This entry holds the densities of 9 crystals of two elements, as calculated with HSE06 in the unnamed plane-wave code. The mean atomic mass is not a calculated result. It follows directly from the formula.

```
crystal    structure  density (g/cm³)  mean atomic mass (u)
MgH2          rutile             1.45                     9
BN          P6_3/mmc             2.30                    12
SiO2           I-42d             2.22                    20
TiC        rock salt             4.98                    30
GaP      zinc blende             4.10                    50
TiSe2      CdI2 type             5.26                    69
GeSe       rock salt             5.67                    76
SnSe     zinc blende             4.31                    99
PbS        NiAs type             7.36                   120
```

There is a tendency for density and mean atomic mass to go up together, with some exceptions. TiSe2 and SnSe go against this tendency. TiSe2 has the higher density (5.26 g/cm³ against 4.31 g/cm³), yet its mean atomic mass is lower (69 u against 99 u).

The lower density of SnSe compared with TiSe2 is explained by volume alone. Each atom of SnSe occupies 38.1 Å³ on average, against 21.7 Å³ in TiSe2, and this outweighs its heavier atoms, because density is mean atomic mass over volume per atom. PbS has the highest density here, at 7.36 g/cm³, and MgH2 the lowest, at 1.45 g/cm³.